Computed shear modulus and formation energy for a set of crystals of four elements

The table lists 7 crystals of four elements with their shear modulus and formation energy, calculated with LDA in SIESTA.

| crystal | shear modulus (GPa) | formation energy (eV/atom) |
|---|---|---|
| ZnHgTeSe (P3m1) | 13.6 | −0.2127 |
| SrMo2PbO8 (I-4) | 32.0 | −2.5471 |
| Li6IBrCl4 (Cmmm) | 23.6 | −1.9843 |
| Cd2HgSeS2 (P3m1) | 14.1 | −0.5299 |
| BaSnSO6 (F-43m) | 97.6 | −1.6991 |
| LiMgPtSn (F-43m) | 48.1 | −0.6968 |
| Al4TeSe2S (R3m) | 18.9 | −0.6546 |

Crystals with a higher formation energy mostly have a lower shear modulus. Against the tendency, the shear modulus of BaSnSO6 is higher than that of SrMo2PbO8 (97.6 GPa against 32.0 GPa), although BaSnSO6 has the higher formation energy (−1.6991 eV/atom against −2.5471 eV/atom). ZnHgTeSe has the highest formation energy (−0.2127 eV/atom) and SrMo2PbO8 the lowest formation energy (−2.5471 eV/atom).

These results do not establish that every crystal listed can be made. Some have been described only on paper.